VASP 6.6.1 was used with r2SCAN to calculate the maximum atomic spin moment and maximum gap near the Fermi level of 14 palladium-doped crystals. The table gives the results.

<table>
<tr><th>crystal</th><th>crystal structure</th><th>defect</th><th>max. spin moment of an atom (μB)</th><th>max. gap near the Fermi level (eV)</th></tr>
<tr><td>CdSe</td><td>wurtzite</td><td>Pd-doped, cell of 36 atoms</td><td>0.9</td><td>0.20</td></tr>
<tr><td>Ag2O3</td><td>Fdd2</td><td>Pd-doped, cell of 30 atoms</td><td>0.6</td><td>0.29</td></tr>
<tr><td>Ti2GaCuO6</td><td>R3</td><td>Pd-doped, cell of 40 atoms</td><td>0.8</td><td>0.49</td></tr>
<tr><td>CdS</td><td>zinc blende</td><td>Pd-doped, cell of 32 atoms</td><td>1.0</td><td>0.60</td></tr>
<tr><td>BiFeO3</td><td>R3c</td><td>Pd-doped, cell of 30 atoms</td><td>4.0</td><td>0.65</td></tr>
<tr><td>Ba6Ni5O15</td><td>R32</td><td>Pd-doped, cell of 26 atoms</td><td>1.6</td><td>0.70</td></tr>
<tr><td>ZnO</td><td>zinc blende</td><td>Pd-doped, cell of 32 atoms</td><td>1.2</td><td>0.83</td></tr>
<tr><td>Ta2O5</td><td>Cmmm</td><td>Pd-doped, cell of 28 atoms</td><td>0.3</td><td>1.02</td></tr>
<tr><td>LiTaO3</td><td>R3c</td><td>Pd-doped, cell of 40 atoms</td><td>0.8</td><td>1.12</td></tr>
<tr><td>In2O3</td><td>R-3c</td><td>Pd-doped, cell of 30 atoms</td><td>0.6</td><td>1.37</td></tr>
<tr><td>LiNbO3</td><td>R3c</td><td>Pd-doped, cell of 40 atoms</td><td>0.3</td><td>1.46</td></tr>
<tr><td>ZnS</td><td>wurtzite</td><td>Pd-doped, cell of 36 atoms</td><td>1.0</td><td>1.67</td></tr>
<tr><td>LaAlO3</td><td>R-3c</td><td>Pd-doped, cell of 40 atoms</td><td>0.7</td><td>1.78</td></tr>
<tr><td>CaF2</td><td>fluorite</td><td>Pd-doped, cell of 24 atoms</td><td>1.6</td><td>3.50</td></tr>
</table>

The table shows no clear relation between the maximum gap near the Fermi level and the maximum atomic spin moment. The maximum gap near the Fermi level ranges from 0.20 eV for Pd-doped CdSe to 3.50 eV for Pd-doped CaF2.